### Results for films that contain palladium: density of states near the Fermi level and surface energy

We ran r2SCAN calculations in GPAW for 10 films that contain palladium, and the table gives their density of states near the Fermi level and surface energy.

```
crystal,crystal structure,film,DOS within 0.2 eV of the Fermi level (states/eV per atom),surface energy (J/m²)
PdIrGe2(010),Pmc2_1,6.2 Å,0.29,1.60
NiPdGe2(010),Pmc2_1,6.0 Å,0.57,1.53
Pd6Si2Ge(10-10),P-62m,17.0 Å,0.21,1.48
Lu2InPd2(100),P4/mbm,11.4 Å,0.54,1.41
PdSn(010),Pnma,7.9 Å,0.39,1.11
Cu2PdSn(010),P2_1/m,6.6 Å,0.46,1.05
SrPd2Ge2(100),I4/mmm,6.5 Å,0.50,0.98
LaPd2Sb2(100),P4/nmm,4.6 Å,0.52,0.69
SrPd2BiP(110),I4mm,6.6 Å,0.37,0.68
PdSe2(001),Pa-3,12.5 Å,0.39,0.26
```

The surface energy ranges from 0.26 J/m² for PdSe2(001) up to 1.60 J/m² for PdIrGe2(010). For these crystals, the surface energy and the density of states near the Fermi level show no evident connection.